# Computed density and mean nearest-neighbour distance for crystals of space group R-3m that contain sulfur

Below: density and mean nearest-neighbour distance for 11 crystals of space group R-3m that contain sulfur, as calculated with LDA in SIESTA. Mean atomic mass was not a result of the runs. It was worked out from each formula.

```
crystal      density (g/cm³)  mean nearest-neighbour distance (Å)  mean atomic mass (u)
MgZnS2                 2.891                               2.2283                  38.5
KYS2                   3.299                               2.8131                  48.0
Ga2GeS4                4.389                               2.4545                  48.6
NiAuS2                 8.186                               2.2511                  79.9
GaAuS2                 7.061                               2.3181                  82.7
ZnPbS2                 6.989                               2.6383                  84.2
Pb4P2Te2S5             6.946                               2.8063                 100.5
Pb4As2Te2S5            7.154                               2.8535                 107.2
Pd3Pb2S2               9.631                               2.4978                 114.0
Pb4Sb2Te2S5            7.190                               2.9303                 114.4
Pb4Bi2Te2S5            7.840                               2.9586                 127.9
```

A larger mean nearest-neighbour distance tended to go with a higher mean atomic mass in this table. One case ran the other way: KYS2, with the larger mean nearest-neighbour distance (2.8131 Å against 2.3181 Å for GaAuS2), had a mean atomic mass of 48.0 u, lower than the 82.7 u of GaAuS2. Another exception was found for Pb4P2Te2S5 and Pd3Pb2S2. Pb4P2Te2S5 showed a larger mean nearest-neighbour distance than Pd3Pb2S2, 2.8063 Å against 2.4978 Å, while its mean atomic mass was lower, 100.5 u against 114.0 u.